I ran mBJ calculations in VASP 6.6.1 on 8 crystals of three elements, and the table below collects their minimum direct gaps. All calculations start from structures relaxed with HSE06. Mean atomic masses come from the chemical formulas and are not part of the computed results.

| crystal | structure | minimum direct gap (eV) | mean atomic mass (u) |
|---|---|---|---|
| TaCd2N3 | C2/m | 2.2 | 75 |
| LaTaO4 | Cmc2_1 | 4.6 | 64 |
| MgWN2 | P6_3/mmc | 2.0 | 59 |
| SiPbO3 | cubic perovskite | 4.3 | 57 |
| B2SbAs | P-4m2 | 1.0 | 55 |
| Na3PSe4 | I-43m | 2.1 | 52 |
| Mg6SeS5 | P-62m | 4.3 | 32 |
| AlCuO2 | R-3m | 3.3 | 31 |

Sorting by minimum direct gap does not bring the mean atomic mass into any recognisable order. For minimum direct gap, the range runs from 1.0 eV for B2SbAs up to 4.6 eV for LaTaO4. For the 3 entries that contain oxygen, the mean minimum direct gap comes to 4.1 eV. For the others it is 2.3 eV.